# Mean nearest-neighbour distance, shear modulus and elastic constant C11 across a set of crystals of two elements

Using VASP with PBE, the mean nearest-neighbour distance, shear modulus and elastic constant C11 were calculated for 18 crystals of two elements, and the results are gathered in the table.

```
crystal    structure  mean nearest-neighbour distance (Å)  shear modulus (GPa)  C11 (GPa)
Be5Pt          F-43m                                 2.23                159.4      393.8
ScN        rock salt                                 2.26                155.8      389.4
Ge3N4          I-43d                                 1.86                100.2      255.3
OsSi           P2_13                                 2.39                 78.4      249.2
ScSe       rock salt                                 2.74                 38.8      196.1
BeS      zinc blende                                 2.11                 66.3      156.9
Si7Sn          I-42m                                 2.40                 54.7      134.9
CaAl2         P6/mmm                                 2.86                 37.7      131.3
Si2Sn          I-4m2                                 2.51                 43.0      128.2
Ti3Sn     Cu3Au type                                 2.95                 37.9      126.3
Si2Sn          P-3m1                                 2.43                 41.0      121.1
CuHg       CsCl type                                 2.80                 18.8       98.1
Ba2O3         I4_1md                                 2.20                 22.8       86.5
MgSc       CsCl type                                 3.12                 29.5       65.2
KCl        CsCl type                                 3.32                  8.8       47.8
Mg3Sc     Cu3Au type                                 3.19                 16.4       46.9
Li3Cu     Cu3Au type                                 2.78                 12.1       34.1
TlSe          I4/mcm                                 2.93                  9.0       31.6
```

Looking down the table, the crystals with a larger mean nearest-neighbour distance mostly show a lower shear modulus. Si2Sn (I-4m2) does not fit this tendency: its mean nearest-neighbour distance is larger than that of Ba2O3 (2.51 Å against 2.20 Å), yet its shear modulus is higher (43.0 GPa against 22.8 GPa).

A similar case is Ti3Sn compared with Li3Cu. Although the mean nearest-neighbour distance of Ti3Sn is larger (2.95 Å versus 2.78 Å), its shear modulus is higher, at 37.9 GPa compared with 12.1 GPa. The mean nearest-neighbour distance spans from 1.86 Å for Ge3N4 up to 3.32 Å for KCl.